This report covers 15 crystals that contain aluminium. Their transverse speed of sound and elastic constant C11 were obtained from SevenNet-0 calculations carried out with SevenNet.

```
crystal                   transverse speed of sound (km/s)  C11 (GPa)
YAlO3 (cubic perovskite)                              4.59        350
YAl4N5 (R-3m)                                         4.22        347
LaLuAl2O6 (P4/mmm)                                    3.85        333
CaLaAlO4 (I4mm)                                       3.83        237
Sc3Al2InN6 (P3m1)                                     3.67        223
YbYAl2O6 (P-3m1)                                      3.01        188
TaAlPb2O6 (Fm-3m)                                     2.91        258
Al2CoRh (P4/mmm)                                      2.72        236
GaAlAs2 (I-42d)                                       2.63         92
Al2CuPSe2 (I-4m2)                                     2.48        105
AlCuO2 (P3m1)                                         2.35        184
AlIn2As2P (I-4m2)                                     2.35         96
Zr10Al3Sn3 (P-62m)                                    2.22        148
Al2Ga3Sb2As3 (I-4m2)                                  2.08         80
AlCuAg (P3m1)                                         1.69        123
```

If you compare two crystals from the table, the one with the higher elastic constant C11 usually also has the higher transverse speed of sound. Compare Zr10Al3Sn3 with GaAlAs2. Although Zr10Al3Sn3 has a higher elastic constant C11 (148 GPa versus 92 GPa), its transverse speed of sound is lower (2.22 km/s versus 2.63 km/s). We see the same kind of deviation for TaAlPb2O6 relative to Sc3Al2InN6. Its elastic constant C11 is higher (258 GPa, compared with 223 GPa for Sc3Al2InN6), and still its transverse speed of sound is lower, at 2.91 km/s as opposed to 3.67 km/s.